I run PBEsol calculations in the unnamed plane-wave code for 8 films that contain copper, and the table shows the resulting mean nearest-neighbour distance, minimum direct gap and electron affinity.

```
crystal	crystal structure	film	mean nearest-neighbour distance (Å)	minimum direct gap (eV)	electron affinity (eV)
Ba2Cu2O3(100)	C2/m	6.5 Å	1.96	1.7	1.77
Cu4SeO(110)	P-43m	13.2 Å	1.97	0.4	4.77
CuBiS2(100)	Pnma	9.2 Å	2.36	0.4	4.01
Mg2InCuS4(100)	I-42m	14.0 Å	2.36	1.3	3.96
SrCaCu2P2(11-20)	P-3m1	4.0 Å	2.41	1.0	2.65
AlCuO2(10-10)	P6_3/mmc	4.9 Å	1.83	2.3	3.40
Cu2O(111)	Pn-3m	4.9 Å	1.82	0.8	4.44
TiCdCu2S4(100)	I-42m	13.6 Å	2.26	0.8	5.68
```

Crystals with a larger minimum direct gap mostly have a smaller electron affinity, though not without exception. Against this tendency, TiCdCu2S4(100) has a larger minimum direct gap than CuBiS2(100) (0.8 eV against 0.4 eV) and yet a larger electron affinity (5.68 eV against 4.01 eV).